Listed here are 6 crystals that contain iodine with their effective hole mass, minimum optical phonon frequency and maximum zone-centre phonon frequency without LO shift, calculated at the PBE+D3 level using CP2K. The mean atomic mass is fixed by the formula of each crystal and is therefore not a calculated result.

\begin{tabular}{lrrrrr}
\hline
crystal & structure & mean atomic mass (u) & hole mass (mₑ) & min. optical phonon at Γ (cm⁻¹) & max. phonon at Γ, no LO shift (cm⁻¹) \\
\hline
KCuAgI3 & Pmm2 & 98.5 & 1.65 & 21.9 & 146.5 \\
CdHgI4 & P-4m2 & 136.8 & 0.66 & 16.5 & 164.0 \\
SrLi4Se2I2 & P4/mmm & 58.6 & 0.65 & 18.4 & 419.8 \\
CaLi4Se2I2 & P4/mmm & 53.3 & 0.60 & 33.1 & 449.4 \\
CuAgHgI4 & P222 & 125.7 & 0.58 & -75.8 & 129.4 \\
Ag2PbAsI & P3m1 & 125.0 & 0.27 & 20.0 & 185.3 \\
\hline
\end{tabular}

Across this set, the effective hole mass gives no reliable indication of the maximum zone-centre phonon frequency without LO shift. KCuAgI3 has the largest effective hole mass in the table, at 1.65 mₑ, while Ag2PbAsI has the smallest, at 0.27 mₑ. The effective hole mass does not separate CdHgI4 and SrLi4Se2I2 (0.66 mₑ against 0.65 mₑ), but the maximum zone-centre phonon frequency without LO shift does, at 164.0 cm⁻¹ and 419.8 cm⁻¹. As is customary, imaginary phonon frequencies appear in this table with a negative sign. A structure that has one is not stable in its present form.